With HSE06 in VASP 6.6.1, the minimum direct gaps were calculated for 16 crystals of three elements. The table collects the results. All structures were first relaxed with PBEsol, and these relaxed structures were used here. Mean atomic masses are derived from the formulas and do not come from the calculations.

```
crystal	structure	mean atomic mass (u)	minimum direct gap (eV)
Rb2Pd3Te4	Fddd	111	1.18
LaNiSb	half-Heusler	106	1.46
BaCa2Sb2	P-3m1	92	2.21
RuAsS	P2_1/c	69	2.03
AlGa2As3	Imm2	65	1.85
ScBiO3	Cc	60	3.97
KMgAs	P4/nmm	46	2.09
HfGe3O8	C2/m	44	3.85
LaAlO3	cubic perovskite	43	5.05
CaSb2O6	P-31m	42	4.88
Li2AgCl3	Immm	38	5.31
Sc2CF2	P-3m1	28	2.36
Sc3AlN4	P-6m2	27	2.95
KHS	P2_1/m	24	4.57
Li5NbO5	C2/m	19	4.77
LiHS	Ama2	13	4.62
```

A higher mean atomic mass usually comes with a smaller minimum direct gap in this table, with some exceptions. Not every pair follows this. LaAlO3 has a higher mean atomic mass than Sc3AlN4, 43 u against 27 u, yet its minimum direct gap is larger: 5.05 eV against 2.95 eV. Averaged over the 3 crystals that contain lithium, the minimum direct gap is 4.90 eV, against 2.96 eV for the rest.